This table holds calculated mean nearest-neighbour distances for 8 crystals that contain bismuth. The calculations used optB86b-vdW and were run in VASP. Mean atomic mass comes from the chemical formula, not from the calculations.

```
crystal      structure  mean nearest-neighbour distance (Å)  mean atomic mass (u)
TiBiO3            R-3c                               2.0978                    61
Bi3SbS6           R-3m                               2.7477                    94
SnBiSbSe4          R3m                               2.9059                   109
AlGaInBiSb4        I-4                               2.7643                   113
Bi3SbSe6          R-3m                               2.8836                   122
Bi2Te2S           R-3m                               3.0250                   141
Bi4Te4SeS         P2/m                               3.0461                   146
Bi3SbTe6          R-3m                               3.0909                   151
```

Of all crystals listed, Bi3SbTe6 has the largest mean nearest-neighbour distance (3.0909 Å) and TiBiO3 the smallest (2.0978 Å). Where the mean nearest-neighbour distance is larger, the mean atomic mass is mostly higher too. SnBiSbSe4 and AlGaInBiSb4 go against this tendency. SnBiSbSe4 has the larger mean nearest-neighbour distance of the two (2.9059 Å against 2.7643 Å). Yet its mean atomic mass is lower: 109 u against 113 u.